### Young's modulus, formation energy, elastic constant C33 and lattice parameter a of crystals of space group P3m1 that contain sulfur

GPAW calculations with PBE+D3(BJ) give the Young's modulus, formation energy, elastic constant C33 and lattice parameter a listed here for 17 crystals of space group P3m1 that contain sulfur.

| crystal | Young's modulus (GPa) | formation energy (eV/atom) | C33 (GPa) | a (Å) |
|---|---|---|---|---|
| Ga4Te3S | 44 | -0.3732 | 38 | 3.975 |
| In2SeS | 42 | -0.5426 | 37 | 3.945 |
| Al4Te2SeS | 43 | -0.4804 | 33 | 3.859 |
| Ga3InSe3S | 47 | -0.5594 | 36 | 3.792 |
| Al4TeSe2S | 47 | -0.5865 | 35 | 3.771 |
| Ga3InSe2S2 | 47 | -0.6049 | 39 | 3.755 |
| SnSeS | 54 | -0.4529 | 32 | 3.748 |
| GaInS2 | 48 | -0.6442 | 38 | 3.730 |
| ZrHf2Se5S | 65 | -1.3972 | 46 | 3.708 |
| ZrHfSe2S2 | 67 | -1.5212 | 47 | 3.673 |
| ZrHfSeS3 | 68 | -1.6054 | 46 | 3.645 |
| Al2SeS | 49 | -0.7788 | 36 | 3.640 |
| TiSn2SeS5 | 62 | -0.7763 | 37 | 3.598 |
| ZrTiSe2S2 | 68 | -1.3744 | 50 | 3.558 |
| SiSeS | 77 | -0.5142 | 38 | 3.375 |
| Mo4Te3Se4S | 98 | -0.5453 | 68 | 3.337 |
| NbWSe2S2 | 93 | -0.8783 | 72 | 3.284 |

Elastic constant C33 ranges from 32 GPa for SnSeS to 72 GPa for NbWSe2S2. The Young's modulus and the elastic constant C33 tend to rise together: a higher Young's modulus mostly comes with a higher elastic constant C33. The trend fails for SnSeS against Ga4Te3S. Young's modulus: 54 GPa and 44 GPa. Elastic constant C33: 32 GPa and 38 GPa. So SnSeS has the higher Young's modulus, yet its elastic constant C33 is lower.

Some of these crystals exist only on paper. Calculations like these do not tell whether all of them can be made.